The table below gives the maximum zone-centre phonon frequency without LO shift, mean nearest-neighbour distance and minimum optical phonon frequency for 19 crystals of space group R3m that contain phosphorus. All numbers come from MACE-MPA-0+D3(BJ) calculations run in MACE 0.3.16.

| crystal | max. phonon at Γ, no LO shift (cm⁻¹) | mean nearest-neighbour distance (Å) | min. optical phonon at Γ (cm⁻¹) |
|---|---|---|---|
| BaYbPI | 232.0 | 3.072 | 77.2 |
| CaMgPBr | 322.1 | 2.715 | 81.0 |
| CaMgPCl | 331.4 | 2.667 | 108.9 |
| In5Sb2AsP2 | 320.8 | 2.631 | 23.4 |
| In5As3P2 | 328.3 | 2.600 | 31.1 |
| InTlP2 | 320.5 | 2.566 | 41.7 |
| Ga2In3As3P2 | 351.2 | 2.493 | 32.7 |
| AlInSbP | 427.8 | 2.473 | 49.2 |
| Al3In2As3P2 | 420.9 | 2.455 | 40.3 |
| Al2Ga3As4P | 358.8 | 2.427 | 46.5 |
| GePbP2 | 386.0 | 2.417 | −25.4 |
| Ga5SbAs2P2 | 367.6 | 2.413 | 39.1 |
| Ga4SbAsP2 | 364.8 | 2.403 | 43.3 |
| Al5As3P2 | 435.7 | 2.402 | 55.6 |
| Ga2AsP | 347.8 | 2.382 | 72.4 |
| SiPbAsP | 490.3 | 2.381 | 12.1 |
| Ga5AsP4 | 371.7 | 2.367 | 49.7 |
| MnZnPCl | 351.8 | 2.363 | 68.7 |
| B2SbP | 569.8 | 2.035 | 123.2 |

BaYbPI has a mean nearest-neighbour distance of 3.072 Å. This is the largest mean nearest-neighbour distance in the table. B2SbP has the smallest mean nearest-neighbour distance, at 2.035 Å. The mean nearest-neighbour distance and the maximum zone-centre phonon frequency without LO shift seem to move in opposite directions. There may be exceptions to this. One exception can be seen when AlInSbP is compared with Ga2AsP. AlInSbP has the larger mean nearest-neighbour distance, 2.473 Å against 2.382 Å. But its maximum zone-centre phonon frequency without LO shift is higher, 427.8 cm⁻¹ against 347.8 cm⁻¹. Compare SiPbAsP and MnZnPCl. Their mean nearest-neighbour distance is almost the same, 2.381 Å and 2.363 Å. Their maximum zone-centre phonon frequency without LO shift is not, with 490.3 cm⁻¹ for SiPbAsP and 351.8 cm⁻¹ for MnZnPCl.

The table lists the phonon frequencies. Imaginary frequencies are written in it as negative values. Such a frequency shows that the structure is not stable in this form.